### How crystals of the CsCl type that contain silver compare: mean nearest-neighbour distance and density

Below are calculated mean nearest-neighbour distance and density for 8 crystals of the CsCl type that contain silver. The calculations used LDA and ran in SIESTA. The mean atomic mass is bookkeeping. It follows from the formula of each crystal. Volumes from LDA tend to be a little too small. As a result, the densities come out slightly high.

```
crystal  mean atomic mass (u)  mean nearest-neighbour distance (Å)  density (g/cm³)
MgAg                    66.09                               2.8096            6.428
ScAg                    76.41                               2.8868            6.852
YAg                     98.39                               3.0488            7.485
AgF                     63.43                               2.5245            8.505
ZrAg                    99.55                               2.9106            8.709
FeAg                    81.86                               2.6233            9.781
NbAg                   100.39                               2.8059            9.803
CdAg                   110.14                               2.8251           10.510
```

Sort the crystals by density, and the mean atomic mass mostly climbs along with it. The tendency does not hold for AgF and ScAg. With 8.505 g/cm³ against 6.852 g/cm³, AgF has the higher density, but with 63.43 u against 76.41 u, its mean atomic mass is lower. ScAg has the heavier atoms, but it is still less dense than AgF. Density is the mean atomic mass over the volume per atom. The volume per atom of ScAg is 18.519 Å³, and that of AgF is 12.385 Å³. The larger volume decides the matter. The density ranges from 6.428 g/cm³ for MgAg up to 10.510 g/cm³ for CdAg.